Summary of minimum direct gap, ionisation energy and electron affinity for films that contain selenium

Listed below are 11 films that contain selenium together with their minimum direct gap, ionisation energy and electron affinity. Each value comes from a calculation with AM05 in SIESTA.

```
crystal              crystal structure                    film  minimum direct gap (eV)  ionisation energy (eV)  electron affinity (eV)
Cd3Hg3Te2Se4(11-20)                  –  7 Å, Se at the surface                      1.0                     5.4                   4.472
MgCd2HgSe4(010)                     Cm                   6.4 Å                      1.7                     5.7                   3.969
CdHgTeSe(11-20)                    R3m                   6.7 Å                      1.2                     5.2                   3.917
ZnCd2SeS2(11-20)                  P3m1                   8.3 Å                      2.0                     5.8                   3.861
Cd2SeS(100)                     Pmn2_1                   4.3 Å                      2.3                     5.8                   3.477
Cd3TeSeS(010)                       Cm                   4.3 Å                      2.3                     5.7                   3.431
Zn5TeSe2S2(100)                  I-4m2                   6.1 Å                      1.8                     5.1                   3.366
MgZnSe2(11-20)                    P3m1                   6.1 Å                      2.7                     6.0                   3.287
NaBiSeS(11-20)                     R3m                   8.2 Å                      1.8                     4.6                   2.945
SrMgTeSe(11-20)                    R3m                   6.5 Å                      2.1                     4.0                   2.001
Na4SeS(101)                     P4/mmm                   7.7 Å                      2.5                     3.7                   1.262
```

Of the crystals in the table, Cd3Hg3Te2Se4(11-20) has the largest electron affinity, at 4.472 eV, and Na4SeS(101) has the smallest, at 1.262 eV. In most cases, a larger minimum direct gap goes together with a smaller electron affinity. Compare Cd2SeS(100) and NaBiSeS(11-20): the minimum direct gap is larger for Cd2SeS(100) (2.3 eV as opposed to 1.8 eV), yet the electron affinity of Cd2SeS(100) is larger, at 3.477 eV against 2.945 eV.